The table lists the substitution energy and density of states near the Fermi level of 18 point defects in crystals that contain aluminium, which we calculate with PBEsol in Quantum ESPRESSO.

<table>
<tr><th>crystal</th><th>crystal structure</th><th>defect</th><th>substitution energy (eV)</th><th>DOS within 0.4 eV of the Fermi level (states/eV per atom)</th></tr>
<tr><td>Al6Cu2Ru</td><td>P-3m1</td><td>Pd-doped, cell of 36 atoms</td><td>−1.256</td><td>0.39</td></tr>
<tr><td>Al4NiRu</td><td>R-3m</td><td>Pd-doped, cell of 24 atoms</td><td>−1.138</td><td>0.47</td></tr>
<tr><td>Sc3Ta3Al2N2</td><td>Amm2</td><td>Ga-doped, cell of 30 atoms</td><td>−0.591</td><td>0.54</td></tr>
<tr><td>AlCo</td><td>WC type</td><td>Ru-doped, cell of 36 atoms</td><td>−0.184</td><td>0.72</td></tr>
<tr><td>Al2Ni</td><td>I4/mmm</td><td>Zn-doped, cell of 27 atoms</td><td>−0.125</td><td>0.26</td></tr>
<tr><td>LaAl2Ge2</td><td>P-3m1</td><td>Zn-doped, cell of 30 atoms</td><td>−0.027</td><td>0.35</td></tr>
<tr><td>TiTaAl4</td><td>Amm2</td><td>Zn-doped, cell of 36 atoms</td><td>0.080</td><td>0.43</td></tr>
<tr><td>SrAlSi</td><td>P-6m2</td><td>In-doped, cell of 24 atoms</td><td>0.235</td><td>0.39</td></tr>
<tr><td>Ti2AlN</td><td>P6_3/mmc</td><td>In-doped, cell of 32 atoms</td><td>0.388</td><td>0.45</td></tr>
<tr><td>AlNi</td><td>CsCl type</td><td>Ga-doped, cell of 32 atoms</td><td>0.497</td><td>0.45</td></tr>
<tr><td>Ti4Nb3Al9</td><td>P4/mmm</td><td>Mn-doped, cell of 32 atoms</td><td>0.590</td><td>0.62</td></tr>
<tr><td>Al4CuRh</td><td>I422</td><td>Li-doped, cell of 24 atoms</td><td>0.599</td><td>0.41</td></tr>
<tr><td>ZrAl2</td><td>P6_3/mmc</td><td>In-doped, cell of 36 atoms</td><td>0.749</td><td>0.38</td></tr>
<tr><td>TaNbAl6</td><td>Cmmm</td><td>Cd-doped, cell of 32 atoms</td><td>1.046</td><td>0.21</td></tr>
<tr><td>Al10WMo</td><td>P312</td><td>Cd-doped, cell of 36 atoms</td><td>1.251</td><td>0.23</td></tr>
<tr><td>TaAlCoRu</td><td>P4mm</td><td>Au-doped, cell of 32 atoms</td><td>1.421</td><td>0.65</td></tr>
<tr><td>Al7CuRu8</td><td>I4/mmm</td><td>Zn-doped, cell of 32 atoms</td><td>1.655</td><td>0.85</td></tr>
<tr><td>Al3Cu2</td><td>P-3m1</td><td>In-doped, cell of 30 atoms</td><td>2.573</td><td>0.31</td></tr>
</table>

Cd-doped TaNbAl6 gives the lowest density of states near the Fermi level we find in this table, 0.21 states/eV per atom, while Zn-doped Al7CuRu8 gives the highest density of states near the Fermi level, 0.85 states/eV per atom. We find no clear link between density of states near the Fermi level and substitution energy here. The 4 crystals that contain ruthenium have a mean density of states near the Fermi level of 0.59 states/eV per atom, the others one of 0.41 states/eV per atom. The report treats neutral defects and gives their energies for atom exchange with the pure elements.